**Formation energy and volume per atom in a set of crystals that contain niobium**

We calculated the formation energy and volume per atom of 13 crystals that contain niobium with PBE, using VASP. The table shows the results.

| crystal | structure | formation energy (eV/atom) | volume per atom (Å³) |
|---|---|---|---|
| Nb2AgRu3 | R-3m | 0.270 | 16.13 |
| TaNbV2Ni2 | Amm2 | -0.200 | 14.05 |
| NbNO | C2/m | -1.761 | 13.72 |
| TaNbAs2O10 | P4mm | -1.966 | 13.37 |
| Sr2TiNbO6 | Fm-3m | -3.036 | 12.82 |
| Nb3FeCo8 | P6_3mc | -0.105 | 12.43 |
| LiNbWO6 | R3 | -2.403 | 12.15 |
| Zr3NbN4 | I4/mmm | -1.563 | 11.79 |
| NbCo6Mo | P-6m2 | -0.129 | 11.73 |
| Zr4Ti2NbN7 | R-3m | -1.615 | 11.22 |
| Nb2MnC2 | P4/mbm | -0.091 | 11.05 |
| Ta2NbVN4 | Amm2 | -1.137 | 10.43 |
| NbV4C5 | I4/mmm | -0.474 | 9.54 |

The formation energy ranges from -3.036 eV/atom for Sr2TiNbO6 to 0.270 eV/atom for Nb2AgRu3. No clear connection between the formation energy and the volume per atom can be seen in this table. For the 4 crystals that contain oxygen, the mean formation energy comes to -2.292 eV/atom. The remaining crystals have a mean of -0.560 eV/atom. PBE usually gives volumes slightly larger than measured, and so densities slightly too low. The results say nothing about whether each crystal can be made. Some of them have been described only on paper.